Below are density and shear modulus for 13 crystals that contain aluminium. All values come from MACE-MPA-0 calculations run in MACE 0.3.16.

| crystal | density (g/cm³) | shear modulus (GPa) |
|---|---|---|
| TaNbAl2Fe4 (R-3m) | 8.816 | 125.5 |
| AlBiO3 (cubic perovskite) | 8.548 | 103.1 |
| TaAl3Co6Ni2 (Pmm2) | 8.465 | 65.4 |
| AlRu (CsCl type) | 7.802 | 120.6 |
| LaLuAl2O6 (P4/mmm) | 7.355 | 123.1 |
| AlNi2As (Pmc2_1) | 6.662 | 44.4 |
| AlGa3Bi3P (Pmm2) | 6.318 | 16.9 |
| AlIn3SbAs3 (R3m) | 5.047 | 21.8 |
| MgAl4PbO8 (F-43m) | 5.033 | 48.7 |
| InAlSb2 (R3m) | 4.865 | 20.0 |
| BaCaAl4Si2Pb2 (P3m1) | 4.834 | 13.9 |
| AlGa3P2N2 (Cm) | 4.309 | 41.1 |
| Al2GaInS6 (Cm) | 3.452 | 28.4 |

Most crystals with a higher density also have a higher shear modulus, with some exceptions. AlGa3Bi3P and AlGa3P2N2 go against this. AlGa3Bi3P has the higher density (6.318 g/cm³ against 4.309 g/cm³), yet its shear modulus, 16.9 GPa, is lower than that of AlGa3P2N2, 41.1 GPa. The highest density belongs to TaNbAl2Fe4 with 8.816 g/cm³, the lowest density to Al2GaInS6 with 3.452 g/cm³.